For 14 crystals of space group I-42m, we calculated the lattice parameter a, density and formation energy with PET-OMAD-S+D3(BJ), running UPET 0.3.1. Here is what came out. The mean atomic mass needs no calculation, since the formula fixes it.

| crystal | mean atomic mass (u) | a (Å) | density (g/cm³) | formation energy (eV/atom) |
|---|---|---|---|---|
| In4GeBi2Te | 134.7 | 6.44 | 6.635 | 0.06 |
| InCd2AuSe4 | 106.6 | 6.03 | 6.613 | -0.31 |
| CdCu2SiTe4 | 97.2 | 6.03 | 6.106 | -0.03 |
| CdCu2SnSe4 | 84.3 | 5.74 | 6.041 | -0.27 |
| InCd2CuSe4 | 89.9 | 5.84 | 5.925 | -0.40 |
| InCd2AgSe4 | 95.4 | 6.02 | 5.910 | -0.38 |
| Cu2WS4 | 62.7 | 5.30 | 5.410 | -0.46 |
| MgCu2SnSe4 | 73.2 | 5.70 | 5.345 | -0.43 |
| LiInCd2Se4 | 82.8 | 5.94 | 5.304 | -0.64 |
| Al2GaInN4 | 36.8 | 4.55 | 5.266 | -0.93 |
| TiCu4S4 | 47.8 | 5.29 | 4.952 | -0.67 |
| ZnGa2S4 | 47.6 | 5.10 | 4.064 | -0.84 |
| Al2GaInP4 | 45.3 | 5.52 | 3.598 | -0.38 |
| Mg2AlAgS4 | 39.0 | 5.60 | 3.088 | -1.16 |

Where the mean atomic mass is higher, the lattice parameter a is usually larger too. TiCu4S4 and Mg2AlAgS4 go against this. The mean atomic mass of TiCu4S4 is higher (47.8 u versus 39.0 u), but its lattice parameter a, 5.29 Å, is smaller than the 5.60 Å of Mg2AlAgS4. None of the other crystals reaches the lattice parameter a of In4GeBi2Te, which is 6.44 Å, and none goes below that of Al2GaInN4, which is 4.55 Å. The lattice parameter a grows steadily along InCd2CuSe4 5.84 Å, InCd2AgSe4 6.02 Å, InCd2AuSe4 6.03 Å, where only one element moves down its group. Averaged over the 3 crystals that contain gallium, the lattice parameter a is 5.06 Å. The other crystals average 5.81 Å.